Calculated elastic constant C12, product of resistivity and mean free path and Drude plasma energy for elemental crystals

With WC in SIESTA 5.4.2, the elastic constant C12, product of resistivity and mean free path and Drude plasma energy were calculated for 6 elemental crystals. The results are listed in the table.

| crystal | C12 (GPa) | resistivity × mean free path (×10⁻¹⁶ Ω m²) | Drude plasma energy (eV) |
|---|---|---|---|
| Pt (fcc) | 252.4 | 3.497 | 8.700 |
| Mo (bcc) | 176.0 | 5.943 | 8.745 |
| Ti (fcc) | 112.2 | 5.253 | 6.025 |
| In (I4/mmm) | 42.6 | 7.143 | 10.557 |
| Li (bcc) | 12.7 | 9.389 | 6.760 |
| Na (bcc) | 8.2 | 14.050 | 6.183 |

A tendency is seen between elastic constant C12 and product of resistivity and mean free path. Where the elastic constant C12 is higher, the product of resistivity and mean free path is mostly smaller. One exception is Mo compared with Ti: Mo has the higher elastic constant C12 of the two (176.0 GPa against 112.2 GPa), yet its product of resistivity and mean free path is larger (5.943 ×10⁻¹⁶ Ω m² against 5.253 ×10⁻¹⁶ Ω m²). The product of resistivity and mean free path ranges from 3.497 ×10⁻¹⁶ Ω m² for Pt to 14.050 ×10⁻¹⁶ Ω m² for Na.